Crystals of space group C2 and their band gap and net spin moment per atom

Below you'll find the band gap and net spin moment per atom of 12 crystals of space group C2. Everything was calculated in CP2K at the PBE level. Just to be clear, the mean atomic mass comes from the formula, not from the calculations.

<table>
<tr><th>crystal</th><th>mean atomic mass (u)</th><th>band gap (eV)</th><th>net moment per atom (μB)</th></tr>
<tr><td>YTiTa2O8</td><td>52.22</td><td>0.17</td><td>0.08</td></tr>
<tr><td>Ti3Pb3S2O2</td><td>86.13</td><td>0.00</td><td>0.12</td></tr>
<tr><td>HfV2O6</td><td>41.82</td><td>0.00</td><td>0.22</td></tr>
<tr><td>CsCrP2Te7</td><td>103.64</td><td>0.27</td><td>0.27</td></tr>
<tr><td>CsCrP2Se7</td><td>72.70</td><td>0.85</td><td>0.27</td></tr>
<tr><td>KCrP2O7</td><td>24.09</td><td>1.97</td><td>0.27</td></tr>
<tr><td>KCrAs2O7</td><td>32.08</td><td>1.61</td><td>0.27</td></tr>
<tr><td>NaCrP2S7</td><td>32.85</td><td>1.31</td><td>0.27</td></tr>
<tr><td>V2MnAuO7</td><td>42.34</td><td>0.55</td><td>0.36</td></tr>
<tr><td>ZrHfTi2Cr2N6</td><td>46.12</td><td>0.00</td><td>0.37</td></tr>
<tr><td>V2FeAuO7</td><td>42.43</td><td>0.63</td><td>0.45</td></tr>
<tr><td>Fe3RuN</td><td>56.52</td><td>0.00</td><td>1.40</td></tr>
</table>

There's no obvious trend connecting net spin moment per atom with mean atomic mass in these data. The range of net spin moment per atom runs from 0.08 μB for YTiTa2O8 up to 1.40 μB for Fe3RuN.

Measured band gaps are usually larger than those calculated with PBE.